# Worked example: density and mean nearest-neighbour distance of crystals that contain antimony

For this exercise, 11 crystals that contain antimony were calculated with PET-MAD-S 1.6 in UPET 0.3.1, and the table gives their density and mean nearest-neighbour distance. The mean atomic mass in the table is simply derived from the formula of each crystal.

| crystal | mean atomic mass (u) | density (g/cm³) | mean nearest-neighbour distance (Å) |
|---|---|---|---|
| Ag3Sb (P-6m2) | 111.3 | 9.21 | 2.931 |
| Zr2Pb4Sb2O13 (Imm2) | 69.7 | 7.94 | 2.078 |
| GeSnBi2Sb2Te8 (C2/m) | 133.8 | 7.02 | 3.023 |
| BiSbTe4 (C2/m) | 140.2 | 6.96 | 3.107 |
| Zn4SbAs (P4mm) | 76.4 | 6.73 | 2.678 |
| BiSb3Te4Se2 (Imm2) | 124.3 | 6.71 | 3.002 |
| CuSbTe2 (R3m) | 110.1 | 5.73 | 2.690 |
| Sb2AsP (R3m) | 87.4 | 5.27 | 2.609 |
| Ga2SbP (Ima2) | 73.0 | 4.97 | 2.446 |
| Al3SbAs2 (Imm2) | 58.8 | 3.91 | 2.497 |
| Li3Sb (P6_3/mmc) | 35.6 | 3.02 | 2.696 |

The mean nearest-neighbour distance ranges from 2.078 Å for Zr2Pb4Sb2O13 up to 3.107 Å for BiSbTe4. On the whole, a higher mean atomic mass goes with a larger mean nearest-neighbour distance in this table. A case that runs against it is Sb2AsP, whose mean atomic mass of 87.4 u exceeds the 35.6 u of Li3Sb, while its mean nearest-neighbour distance of 2.609 Å is smaller than the value for Li3Sb, 2.696 Å.

Whether all of these crystals can be made is not something such calculations reveal. Some have only been studied on paper.